For 9 crystals that contain zinc, the minimum direct gap, mean nearest-neighbour distance and density were computed with CP2K using optB88-vdW. The values are collected in the table below.

| crystal | minimum direct gap (eV) | mean nearest-neighbour distance (Å) | density (g/cm³) |
|---|---|---|---|
| ZnPbTe2 (P-6m2) | 0.699 | 2.826 | 5.54 |
| MgZnSe2 (P-4m2) | 1.567 | 2.529 | 4.04 |
| ZnSnS2 (P-6m2) | 0.701 | 2.468 | 3.65 |
| ZnSnP2 (P-4m2) | 0.371 | 2.447 | 4.33 |
| HfZnCu2S4 (I-42m) | 1.170 | 2.348 | 5.10 |
| Mg5ZnO6 (Cmmm) | 3.643 | 2.122 | 4.01 |
| TiZnO3 (R-3) | 3.074 | 1.914 | 5.05 |
| ZnWO4 (P2/c) | 3.002 | 1.878 | 7.72 |
| Mg3ZnSi4N8 (P1) | 4.117 | 1.833 | 3.49 |

Where the mean nearest-neighbour distance is larger, the minimum direct gap is usually smaller. Counter to this trend, the mean nearest-neighbour distance of MgZnSe2 (2.529 Å) is larger than that of ZnSnP2 (2.447 Å), and yet the minimum direct gap of MgZnSe2 (1.567 eV) is larger than that of ZnSnP2 (0.371 eV). No crystal in the table exceeds Mg3ZnSi4N8 in minimum direct gap (4.117 eV), and none falls below ZnSnP2 (0.371 eV). The 3 crystals that contain oxygen have a mean minimum direct gap of 3.240 eV, compared with 1.438 eV for the rest.